## Computed work function, surface energy and mean nearest-neighbour distance of films that contain copper

Below are work function, surface energy and mean nearest-neighbour distance for 13 films that contain copper. Every value comes from PBEsol calculations done in VASP.

```
crystal          crystal structure    film  work function (eV)  surface energy (J/m²)  mean nearest-neighbour distance (Å)
CuSe2(100)                    Pnnm  12.4 Å                 5.0                  0.529                               2.3848
ZnNi2Cu(110)               Heusler   6.0 Å                 5.0                  2.006                               2.4042
MgAl2Cu(001)                  Cmcm   3.6 Å                 4.2                  1.612                               2.5249
Al2CuIr(110)                  Cmme   8.6 Å                 4.8                  1.814                               2.5029
MgCuSb(110)           half-Heusler   4.4 Å                 3.8                  0.827                               2.5528
CuP2(001)                   P2_1/c   6.8 Å                 5.3                  1.362                               2.1994
NiCu4(10-11)                  R-3m   6.5 Å                 4.7                  2.047                               2.4334
Al2Cu(101)                  I4/mcm   9.4 Å                 4.6                  1.334                               2.4890
Al2CoCu(100)                Pmn2_1   6.2 Å                 4.8                  1.668                               2.4261
Al3Cu2Ag(110)                 P2/m   9.5 Å                 4.3                  0.867                               2.4467
CuAgAu2Sn2(001)               Immm  20.3 Å                 4.6                  0.786                               2.7517
ZrCuSi2(100)                P4/nmm   5.5 Å                 4.3                  2.143                               2.4719
CrCuS2(11-20)                  R3m   3.5 Å                 4.8                  0.559                               2.2178
```

Sorting by work function roughly reverses the order by mean nearest-neighbour distance, with a larger work function usually meaning a smaller mean nearest-neighbour distance. Compared with Al3Cu2Ag(110), Al2CuIr(110) has a larger work function, 4.8 eV against 4.3 eV, and nevertheless a larger mean nearest-neighbour distance, 2.5029 Å against 2.4467 Å. A further pair goes against the trend as well. Compared with CrCuS2(11-20), ZnNi2Cu(110) has the larger work function, 5.0 eV against 4.8 eV, but its mean nearest-neighbour distance, at 2.4042 Å, is larger than the 2.2178 Å of CrCuS2(11-20). CuP2(001) has the largest work function of the set, 5.3 eV, while the smallest work function is that of MgCuSb(110), 3.8 eV.